# Computed maximum zone-centre phonon frequency without LO shift, volume per atom and Poisson's ratio of crystals that contain sulfur

This table holds calculated values, not measured ones: the maximum zone-centre phonon frequency without LO shift, volume per atom and Poisson's ratio of 12 crystals that contain sulfur, obtained with LDA in CP2K.

```json
[
  {"crystal": "Ge2SeS", "structure": "P4/mmm", "max. phonon at Γ, no LO shift (cm⁻¹)": 136.47, "volume per atom (Å³)": 19.82, "Poisson's ratio": 0.200},
  {"crystal": "GaSBr", "structure": "Pmmn", "max. phonon at Γ, no LO shift (cm⁻¹)": 347.47, "volume per atom (Å³)": 21.89, "Poisson's ratio": 0.206},
  {"crystal": "GeSb2Te3S", "structure": "R3m", "max. phonon at Γ, no LO shift (cm⁻¹)": 216.91, "volume per atom (Å³)": 27.47, "Poisson's ratio": 0.244},
  {"crystal": "Al4TeSeS2", "structure": "P3m1", "max. phonon at Γ, no LO shift (cm⁻¹)": 469.21, "volume per atom (Å³)": 23.76, "Poisson's ratio": 0.246},
  {"crystal": "BiPTe2S", "structure": "R3m", "max. phonon at Γ, no LO shift (cm⁻¹)": 286.24, "volume per atom (Å³)": 25.99, "Poisson's ratio": 0.247},
  {"crystal": "Sn3SeS5", "structure": "P3m1", "max. phonon at Γ, no LO shift (cm⁻¹)": 347.92, "volume per atom (Å³)": 21.94, "Poisson's ratio": 0.248},
  {"crystal": "Al2SeS", "structure": "P-6m2", "max. phonon at Γ, no LO shift (cm⁻¹)": 486.36, "volume per atom (Å³)": 22.39, "Poisson's ratio": 0.256},
  {"crystal": "Sn3Se4S2", "structure": "Cm", "max. phonon at Γ, no LO shift (cm⁻¹)": 298.33, "volume per atom (Å³)": 23.59, "Poisson's ratio": 0.259},
  {"crystal": "GeSnS2", "structure": "P4/mmm", "max. phonon at Γ, no LO shift (cm⁻¹)": 177.11, "volume per atom (Å³)": 20.91, "Poisson's ratio": 0.270},
  {"crystal": "Cd2Hg2SeS3", "structure": "P3m1", "max. phonon at Γ, no LO shift (cm⁻¹)": 290.04, "volume per atom (Å³)": 25.40, "Poisson's ratio": 0.379},
  {"crystal": "CdHgSeS", "structure": "Pmm2", "max. phonon at Γ, no LO shift (cm⁻¹)": 260.12, "volume per atom (Å³)": 26.16, "Poisson's ratio": 0.379},
  {"crystal": "GaCuS2", "structure": "P6_3/mmc", "max. phonon at Γ, no LO shift (cm⁻¹)": 475.63, "volume per atom (Å³)": 18.58, "Poisson's ratio": 0.382}
]
```

The Poisson's ratio ranges from 0.200 for Ge2SeS to 0.382 for GaCuS2. The maximum zone-centre phonon frequency without LO shift and the Poisson's ratio do not appear to be related in any clear way here. A similar maximum zone-centre phonon frequency without LO shift does not guarantee a similar Poisson's ratio. BiPTe2S has 286.24 cm⁻¹ and Cd2Hg2SeS3 has 290.04 cm⁻¹, but their Poisson's ratios are 0.247 and 0.379.